**Calculated formation energy, density and mean nearest-neighbour distance for crystals that contain germanium**

For 10 crystals that contain germanium, the formation energy, density and mean nearest-neighbour distance were computed at the LDA level in GPAW and are listed here. We did not compute the mean atomic mass. It was obtained from the chemical formula.

```
crystal	structure	formation energy (eV/atom)	density (g/cm³)	mean atomic mass (u)	mean nearest-neighbour distance (Å)
Pt4Si3Ge	R3m	-0.514	13.172	117.15	2.482
HfCo2Ge	P4/mmm	-0.378	11.680	92.25	2.555
MoGe2	I4/mmm	-0.251	9.198	80.40	2.646
ZrCo6Ge6	P6/mmm	-0.456	9.022	67.74	2.408
Mo2Si3Ge	Aem2	-0.479	7.179	58.13	2.575
SrCd2Ge2	I4/mmm	-0.357	6.812	91.54	2.767
TiGeO4	I4_1md	-2.667	5.262	30.75	1.889
Al2Ge2O5	P-3m1	-2.058	4.812	31.02	2.039
Zr2Si4Ge3C3	P3m1	0.112	4.810	45.73	2.094
Li4SiGeO6	Cm	-2.485	3.104	18.71	1.751
```

On the whole, the mean nearest-neighbour distance tended to be larger where the mean atomic mass was higher. Comparing Pt4Si3Ge with MoGe2 gave an exception. Pt4Si3Ge had a higher mean atomic mass, 117.15 u against 80.40 u, and still a mean nearest-neighbour distance that was smaller, 2.482 Å against 2.646 Å. The mean nearest-neighbour distance ranged from 1.751 Å for Li4SiGeO6 to 2.767 Å for SrCd2Ge2.